# Computed change in volume per atom and distance to the site's neighbours of point defects in crystals that contain oxygen

We compute the change in volume per atom and distance to the site's neighbours of 8 point defects in crystals that contain oxygen with MACE-MPA-0, using MACE 0.3.16, and collect the results in the table.

```
crystal  crystal structure                                                              defect  change in volume (%)  mean distance to neighbours (Å)
LiCoO2                R-3m                                          Cl-doped, cell of 28 atoms                   5.4                             2.29
NiO                   R-3m  Au-doped, −3% biaxial strain in the (0001) plane, cell of 28 atoms                   1.8                             2.25
BeO               P4_2/mnm                                          Au-doped, cell of 64 atoms                   3.9                             2.18
ZrO2                P2_1/c                                          Nb-doped, cell of 24 atoms                  -1.8                             2.13
TiO2              I4_1/amd                                          Se-doped, cell of 30 atoms                   2.3                             2.08
GeO2                  Pbcn                                          Li-doped, cell of 24 atoms                   1.7                             2.03
AlInO3                 R32                                                             4.17% N                   0.7                             2.01
InCu7O4               C2/m                                                             8.33% N                  -1.7                             1.82
```

At 5.4 %, the change in volume per atom of Cl-doped LiCoO2 exceeds that of every other crystal here, and at -1.8 %, the change in volume per atom of Nb-doped ZrO2 falls below all the rest. A larger change in volume per atom tends to go with a larger distance to the site's neighbours in this set. An exception is Li-doped GeO2, whose change in volume per atom of 1.7 % is larger than that of Nb-doped ZrO2 (-1.8 %), while its distance to the site's neighbours, 2.03 Å, is smaller than that of Nb-doped ZrO2, 2.13 Å.